# Surface energy, density of states near the Fermi level and work function across films with (110) faces

SIESTA calculations at the PBEsol level gave the surface energy, density of states near the Fermi level and work function of the 15 films with (110) faces listed here.

```json
[
  {"crystal": "LiIn(110)", "crystal structure": "CsCl type", "film": "14.2 Å", "surface energy (J/m²)": 0.6, "DOS within 0.2 eV of the Fermi level (states/eV per atom)": 0.282, "work function (eV)": 3.3},
  {"crystal": "LiPd2Bi(110)", "crystal structure": "P4/mmm", "film": "9.7 Å", "surface energy (J/m²)": 0.6, "DOS within 0.2 eV of the Fermi level (states/eV per atom)": 0.366, "work function (eV)": 3.8},
  {"crystal": "ZrHf2CN2(110)", "crystal structure": "I4mm", "film": "4.5 Å", "surface energy (J/m²)": 2.0, "DOS within 0.2 eV of the Fermi level (states/eV per atom)": 0.373, "work function (eV)": 2.3},
  {"crystal": "CoNiSi2(110)", "crystal structure": "Pmc2_1", "film": "8.2 Å", "surface energy (J/m²)": 2.2, "DOS within 0.2 eV of the Fermi level (states/eV per atom)": 0.413, "work function (eV)": 4.4},
  {"crystal": "MoSiGe(110)", "crystal structure": "C2/m", "film": "12.0 Å", "surface energy (J/m²)": 2.2, "DOS within 0.2 eV of the Fermi level (states/eV per atom)": 0.489, "work function (eV)": 4.8},
  {"crystal": "InRh(110)", "crystal structure": "CsCl type", "film": "6.8 Å", "surface energy (J/m²)": 1.4, "DOS within 0.2 eV of the Fermi level (states/eV per atom)": 0.562, "work function (eV)": 4.5},
  {"crystal": "FeCo(110)", "crystal structure": "CsCl type", "film": "9.9 Å", "surface energy (J/m²)": 2.9, "DOS within 0.2 eV of the Fermi level (states/eV per atom)": 0.625, "work function (eV)": 4.7},
  {"crystal": "LaZn2(110)", "crystal structure": "Imma", "film": "9.8 Å", "surface energy (J/m²)": 1.5, "DOS within 0.2 eV of the Fermi level (states/eV per atom)": 0.749, "work function (eV)": 2.5},
  {"crystal": "NiGe(110)", "crystal structure": "Pnma", "film": "4.3 Å", "surface energy (J/m²)": 1.7, "DOS within 0.2 eV of the Fermi level (states/eV per atom)": 0.753, "work function (eV)": 4.7},
  {"crystal": "Ta2AlCu(110)", "crystal structure": "Pmmm", "film": "9.2 Å", "surface energy (J/m²)": 2.5, "DOS within 0.2 eV of the Fermi level (states/eV per atom)": 0.795, "work function (eV)": 4.5},
  {"crystal": "FeNi(110)", "crystal structure": "P4/mmm", "film": "14.0 Å", "surface energy (J/m²)": 3.1, "DOS within 0.2 eV of the Fermi level (states/eV per atom)": 0.819, "work function (eV)": 4.3},
  {"crystal": "Al2CoNi(110)", "crystal structure": "P4/mmm", "film": "4.0 Å", "surface energy (J/m²)": 2.3, "DOS within 0.2 eV of the Fermi level (states/eV per atom)": 0.846, "work function (eV)": 4.7},
  {"crystal": "Nb2Au3(110)", "crystal structure": "I4/mmm", "film": "8.1 Å", "surface energy (J/m²)": 2.1, "DOS within 0.2 eV of the Fermi level (states/eV per atom)": 0.886, "work function (eV)": 4.4},
  {"crystal": "TaWMo(110)", "crystal structure": "I4mm", "film": "4.5 Å", "surface energy (J/m²)": 3.4, "DOS within 0.2 eV of the Fermi level (states/eV per atom)": 1.267, "work function (eV)": 4.4},
  {"crystal": "V(110)", "crystal structure": "bcc", "film": "6.3 Å", "surface energy (J/m²)": 2.9, "DOS within 0.2 eV of the Fermi level (states/eV per atom)": 1.575, "work function (eV)": 4.5}
]
```

Density of states near the Fermi level and surface energy mostly rise together here. One exception: Nb2Au3(110) has a higher density of states near the Fermi level than FeCo(110) (0.886 states/eV per atom against 0.625 states/eV per atom), while its surface energy is lower (2.1 J/m² against 2.9 J/m²). The density of states near the Fermi level ranges from 0.282 states/eV per atom for LiIn(110) to 1.575 states/eV per atom for V(110).